**Rhodium-doped crystals: calculated gap between filled and empty levels, change in volume per atom and distance to the site's neighbours**

The following table gives calculated values of gap between filled and empty levels, change in volume per atom and distance to the site's neighbours for 10 rhodium-doped crystals. The calculations were carried out in the unnamed code at the PBEsol level.

| crystal | crystal structure | defect | gap between filled and empty levels (eV) | change in volume (%) | mean distance to neighbours (Å) |
|---|---|---|---|---|---|
| Si3N4 | P6_3/m | Rh-doped, cell of 42 atoms | 0.32 | 1.114 | 1.950 |
| ZrO2 | P4_2/nmc | Rh-doped, cell of 48 atoms | 0.45 | 0.113 | 1.977 |
| LiNbO3 | R3c | Rh-doped, cell of 70 atoms | 0.71 | 0.617 | 2.214 |
| SiN2 | Pa-3 | Rh-doped, cell of 48 atoms | 0.09 | 1.711 | 1.990 |
| FeS2 | Pnnm | Rh-doped, cell of 24 atoms | 0.00 | 2.748 | 2.311 |
| TiNiSi | half-Heusler | Rh-doped, cell of 24 atoms | 0.00 | 2.051 | 2.461 |
| CuInS2 | I-42d | Rh-doped, cell of 32 atoms | 0.00 | -2.397 | 2.289 |
| InN | wurtzite | Rh-doped, cell of 36 atoms | 0.03 | -0.528 | 1.974 |
| ZrHf2Ni4Sb4 | I-42m | Rh-doped, cell of 44 atoms | 0.00 | 0.849 | 2.641 |
| HgTe | zinc blende | Rh-doped, cell of 32 atoms | 0.00 | -2.079 | 2.536 |

A close match in distance to the site's neighbours between Rh-doped ZrO2 and Rh-doped SiN2, 1.977 Å compared with 1.990 Å, does not carry over to the gap between filled and empty levels, which is 0.45 eV for the former and 0.09 eV for the latter. As a rule, though not without exceptions, the crystals with a larger distance to the site's neighbours are those with a smaller gap between filled and empty levels. An exception to the trend appears when Rh-doped LiNbO3 is compared with Rh-doped InN. The distance to the site's neighbours of Rh-doped LiNbO3, 2.214 Å, is larger than that of Rh-doped InN, 1.974 Å, and still its gap between filled and empty levels is larger, 0.71 eV against 0.03 eV.